Below are 10 crystals of space group Cm. For each, band gap and volume per atom were calculated with PBE, using VASP 6.6.1.

```
crystal        band gap (eV)  volume per atom (Å³)
Co3NiCu2               0.000                11.255
Zr4HfTaNbN7            0.000                11.659
YAl4InN6               2.226                12.399
Sc3GaN4                1.353                13.160
AlGa5In2As6N2          0.000                21.441
Si3Ge5                 0.185                22.344
AlInB4Sb6              0.000                22.938
Sc2Ge2Te4S             0.607                27.730
SbAs3Te5Se             0.206                30.047
BaSr3Pb4               0.000                38.710
```

Split the table by whether the crystals contain nitrogen. The 4 that do have a mean band gap of 0.895 eV. The others have a mean of 0.166 eV. In this table, the band gap does not follow the volume per atom in any clear way.